### Calculated density, minimum optical phonon frequency and mean nearest-neighbour distance of crystals of three elements

For 14 crystals of three elements, the density, minimum optical phonon frequency and mean nearest-neighbour distance were calculated with vdW-DF-C09 using SIESTA, and the results are collected below. The mean atomic mass was obtained from the formula of each crystal, not calculated.

| crystal | structure | density (g/cm³) | min. optical phonon at Γ (cm⁻¹) | mean nearest-neighbour distance (Å) | mean atomic mass (u) |
|---|---|---|---|---|---|
| Li2SiTe3 | Imm2 | 3.991 | 35.76 | 2.59 | 71 |
| Na4AsBr | I4/mmm | 2.431 | 53.05 | 3.03 | 41 |
| LiAsBr4 | R-3m | 4.588 | −54.12 | 2.74 | 67 |
| ScZnGe | P-62m | 5.931 | 87.87 | 2.62 | 61 |
| Sb2Te2Se | R-3m | 6.205 | 49.36 | 3.02 | 116 |
| B2AsN | P-6m2 | 3.555 | −306.87 | 1.77 | 28 |
| PbTiO3 | P4mm | 8.213 | 58.09 | 2.04 | 61 |
| LiFeN | P6_3mc | 4.064 | 56.65 | 1.93 | 26 |
| LiSbBr4 | R-3m | 4.682 | 14.72 | 2.85 | 75 |
| HfVN2 | Pmmn | 10.713 | 143.57 | 2.13 | 64 |
| Ti3NiSi8 | Pm-3m | 3.572 | −79.00 | 2.35 | 36 |
| FeCoF4 | Cmmm | 4.537 | −68.98 | 1.99 | 32 |
| V2RuRe | Heusler | 11.991 | 167.87 | 2.60 | 97 |
| BaPd2Sb2 | P4/mmm | 7.887 | 53.24 | 2.89 | 119 |

Values of minimum optical phonon frequency range from −306.87 cm⁻¹ for B2AsN to 167.87 cm⁻¹ for V2RuRe. A higher density mostly goes with a higher minimum optical phonon frequency, though not in every case.

The trend does not hold for FeCoF4 and Na4AsBr, among others: FeCoF4 has the higher density of the two (4.537 g/cm³ against 2.431 g/cm³) but a lower minimum optical phonon frequency (−68.98 cm⁻¹ against 53.05 cm⁻¹). Grouping the crystals by whether they contain arsenic gives a mean minimum optical phonon frequency of −102.65 cm⁻¹ for the 3 that do and 47.20 cm⁻¹ for the others. B2AsN and Ti3NiSi8 have nearly the same density, 3.555 g/cm³ and 3.572 g/cm³, but their minimum optical phonon frequency differs clearly, −306.87 cm⁻¹ against −79.00 cm⁻¹.

Negative entries in the phonon table denote imaginary frequencies. Such modes indicate that the structure is not stable in this form.